### Calculated maximum gap near the Fermi level, distance to the site's neighbours and change in volume per atom of zirconium-doped crystals

The table lists the maximum gap near the Fermi level, distance to the site's neighbours and change in volume per atom of 15 zirconium-doped crystals, calculated with PBE in the unnamed plane-wave code.

| crystal | crystal structure | defect | max. gap near the Fermi level (eV) | mean distance to neighbours (Å) | change in volume (%) |
|---|---|---|---|---|---|
| Y2Si2O7 | P2_1/m | Zr-doped, cell of 44 atoms | 4.53 | 2.32 | −0.693 |
| HfGeO4 | I4_1/a | Zr-doped, cell of 24 atoms | 3.99 | 2.22 | 0.259 |
| HfO2 | P2_1/c | Zr-doped, cell of 24 atoms | 3.95 | 2.17 | 0.201 |
| Na3ScCl6 | P2_1/c | Zr-doped, cell of 40 atoms | 3.89 | 2.56 | 0.725 |
| LuYAl2O6 | Imm2 | Zr-doped, cell of 40 atoms | 3.87 | 2.24 | −0.065 |
| LaYTa2O8 | C2 | Zr-doped, cell of 48 atoms | 3.77 | 2.33 | −1.138 |
| Na3VO4 | I-42m | Zr-doped, cell of 32 atoms | 3.74 | 1.97 | 3.568 |
| ScTaO4 | C2/c | Zr-doped, cell of 24 atoms | 3.67 | 2.24 | 0.307 |
| BaSrTi2O6 | P4mm | Zr-doped, cell of 30 atoms | 1.90 | 2.09 | 2.249 |
| AlGaIn2O6 | R3 | Zr-doped, cell of 40 atoms | 1.83 | 2.10 | 3.927 |
| InAlN2 | I-42d | Zr-doped, cell of 32 atoms | 1.47 | 2.10 | 0.786 |
| YSc2In2N5 | R3m | Zr-doped, cell of 40 atoms | 1.05 | 2.29 | −0.989 |
| YScInN3 | P3m1 | Zr-doped, cell of 24 atoms | 1.02 | 2.29 | −1.618 |
| Sc4AlInN6 | C2/m | Zr-doped, cell of 24 atoms | 0.83 | 2.23 | 0.577 |
| YPtSb | half-Heusler | Zr-doped, cell of 24 atoms | 0.26 | 2.72 | −0.667 |

At the extremes of change in volume per atom stand Zr-doped AlGaIn2O6 with 3.927 % and Zr-doped YScInN3 with −1.618 %. Crystals with a larger change in volume per atom tend to have a smaller distance to the site's neighbours.

A counterexample is Zr-doped Na3ScCl6, whose change in volume per atom of 0.725 % is larger than the −0.065 % of Zr-doped LuYAl2O6, while its distance to the site's neighbours, 2.56 Å, is larger than the 2.24 Å found for Zr-doped LuYAl2O6. Zr-doped YPtSb and Zr-doped YScInN3 form another exception. Although the change in volume per atom of Zr-doped YPtSb is larger (−0.667 % against −1.618 %), its distance to the site's neighbours is larger (2.72 Å against 2.29 Å). A mean change in volume per atom of −0.862 % holds for the 6 crystals that contain yttrium, and one of 1.400 % for the others.